**Results for crystals that contain carbon: formation energy and volume per atom**

My calculations with PBEsol in VASP 6.6.1 gave the formation energy and volume per atom of the 17 crystals that contain carbon shown in the table. I added the mean atomic mass for comparison. It is taken from the formula and is not an output of the calculations.

| crystal | structure | mean atomic mass (u) | formation energy (eV/atom) | volume per atom (Å³) |
|---|---|---|---|---|
| TaV2Si3C6 | P3m1 | 36.6 | -0.0237 | 11.20 |
| Na2Ni2CS | P4mm | 34.6 | -0.0634 | 17.09 |
| Ta3Nb3CN2 | P3m1 | 95.7 | -0.8579 | 13.44 |
| Nb4BCO2 | P-3m1 | 53.3 | -1.2527 | 11.47 |
| Cr3C | Pnma | 42.0 | -0.1551 | 9.42 |
| SiGe2C | R3m | 46.3 | 0.4561 | 15.31 |
| Ge2C3 | R3m | 36.3 | 0.7879 | 11.04 |
| Hf2Nb3SiCN3 | Imm2 | 71.8 | -0.9562 | 12.21 |
| BaPd2SeC | P4mm | 88.2 | -0.1869 | 18.89 |
| ZrHf3CN3 | Pm | 85.1 | -1.6670 | 11.69 |
| Ta4WC5 | C2/m | 96.8 | -0.5002 | 10.82 |
| Si2SnC | P31m | 46.7 | 0.3240 | 17.21 |
| Si6SnC7 | R3m | 26.5 | -0.0406 | 11.10 |
| In2Ni6C | Fm-3m | 66.0 | -0.1660 | 11.69 |
| TaVCO | P-6m2 | 65.0 | -0.8812 | 11.55 |
| Hf2Mo2CN3 | P-6m2 | 75.4 | -0.9117 | 10.87 |
| Nb6CN2 | P312 | 66.4 | -0.9499 | 13.32 |

Comparing the volume per atom with the mean atomic mass, I did not see a consistent pattern in these crystals. I found the largest volume per atom for BaPd2SeC, at 18.89 Å³, while the smallest belongs to Cr3C, at 9.42 Å³. Although the volume per atom of Ta3Nb3CN2 (13.44 Å³) hardly differs from that of Nb6CN2 (13.32 Å³), the mean atomic mass is 95.7 u in one case and 66.4 u in the other.